Calculated maximum atomic spin moment and maximum gap near the Fermi level of point defects in crystals that contain oxygen

Here are the maximum atomic spin moment and maximum gap near the Fermi level I calculated for 12 point defects in crystals that contain oxygen, using RPBE as implemented in SIESTA. For the structures, I took the ones previously relaxed with PBE.

\begin{tabular}{lrrrr}
\hline
crystal & crystal structure & defect & max. spin moment of an atom (μB) & max. gap near the Fermi level (eV) \\
\hline
CaWO4 & I4\_1/a & Nb-doped, cell of 24 atoms & 0.176 & 3.768 \\
YTaO4 & P2\_1 & Y vacancy, cell of 23 atoms & 0.382 & 2.483 \\
Sc2Si2O7 & C2/m & Sn-doped, cell of 55 atoms & 0.377 & 2.250 \\
Ba2LaTaO6 & R-3 & 8.33\% N & 0.801 & 2.082 \\
NaO & P-62m & Na vacancy (site 2 of 2), cell of 35 atoms & 0.130 & 2.047 \\
ZrO2 & Ccce & 25\% N, −3.6\% biaxial strain in the (110) plane & 0.618 & 1.998 \\
KAs4ClO6 & P6/mmm & Ge-doped, cell of 36 atoms & 0.435 & 1.669 \\
Na6CuAuO4 & Cmmm & Cu vacancy, cell of 47 atoms & 0.332 & 1.585 \\
ZnCdSn2O6 & R3 & Sn vacancy (site 1 of 2), cell of 39 atoms & 0.525 & 0.935 \\
NaSbO3 & Fd-3m & Sb vacancy, cell of 39 atoms & 0.721 & 0.651 \\
TiMnO3 & R3c & Mn vacancy, cell of 39 atoms & 4.401 & 0.450 \\
BiFeO3 & R3c & Bi vacancy, cell of 29 atoms & 3.732 & 0.222 \\
\hline
\end{tabular}

The Mn vacancy in TiMnO3 comes out with the largest maximum atomic spin moment in the table (4.401 μB), and the Na vacancy in NaO with the smallest maximum atomic spin moment (0.130 μB). The maximum atomic spin moment and the maximum gap near the Fermi level broadly run against each other here, so that a larger maximum atomic spin moment usually comes with a smaller maximum gap near the Fermi level.

Not every pair fits, though. Ba2LaTaO6 with 8.33% N has a maximum atomic spin moment of 0.801 μB and the Cu vacancy in Na6CuAuO4 one of 0.332 μB, so Ba2LaTaO6 with 8.33% N is the one with the larger maximum atomic spin moment, and still its maximum gap near the Fermi level of 2.082 eV is larger than the 1.585 eV of the Cu vacancy in Na6CuAuO4. The same happens with the Y vacancy in YTaO4 and the Na vacancy in NaO. At 0.382 μB, the Y vacancy in YTaO4 has a larger maximum atomic spin moment than the Na vacancy in NaO (0.130 μB), but its maximum gap near the Fermi level (2.483 eV) is still larger than that of the Na vacancy in NaO (2.047 eV).